## Density and band gap of crystals that contain chlorine

The table below lists density and band gap for 7 crystals that contain chlorine, calculated with optB88-vdW in SIESTA.

```
crystal	density (g/cm³)	band gap (eV)
ZrPbCl6 (Pmma)	3.80	0.0
SiPbCl6 (P312)	3.24	3.0
ZrHfCl8 (P2)	3.43	3.4
SnPbCl6 (Pmma)	3.77	0.0
Li5NCl2 (R-3m)	1.78	2.1
CrCl2 (Pnn2)	3.08	0.8
ZnGaS2Cl (P2/m)	3.71	0.7
```

As a tendency, the crystals whose band gap is larger show a lower density. One departure from this concerns ZrHfCl8 and Li5NCl2. Although the band gap of ZrHfCl8 is larger, at 3.4 eV against 2.1 eV, its density is higher, at 3.43 g/cm³ against 1.78 g/cm³.